For 9 crystals of three elements I computed the bulk modulus and density with MACE-MPA-0 in MACE 0.3.16. The table gives the results.

| crystal | bulk modulus (GPa) | density (g/cm³) |
|---|---|---|
| RuMo2N3 (Cmc2_1) | 342 | 9.442 |
| Zr4CN3 (Pmmm) | 251 | 7.019 |
| HfCo3P2 (P6/mmm) | 230 | 9.756 |
| YOs4P12 (Im-3) | 197 | 7.674 |
| ScInN2 (P-4m2) | 119 | 5.063 |
| AlCoAg (P3m1) | 110 | 7.477 |
| CuAg2O3 (C2/c) | 90 | 6.687 |
| ZnHg4S5 (R3m) | 51 | 6.643 |
| SiGePb (Cm) | 46 | 6.166 |

As a tendency, I see a higher bulk modulus in the crystals whose density is higher. YOs4P12 and Zr4CN3 go against this. YOs4P12 has the higher density of the two (7.674 g/cm³ against 7.019 g/cm³), but its bulk modulus of 197 GPa is lower than the 251 GPa of Zr4CN3. HfCo3P2 has the highest density in the table (9.756 g/cm³), and ScInN2 has the lowest density (5.063 g/cm³).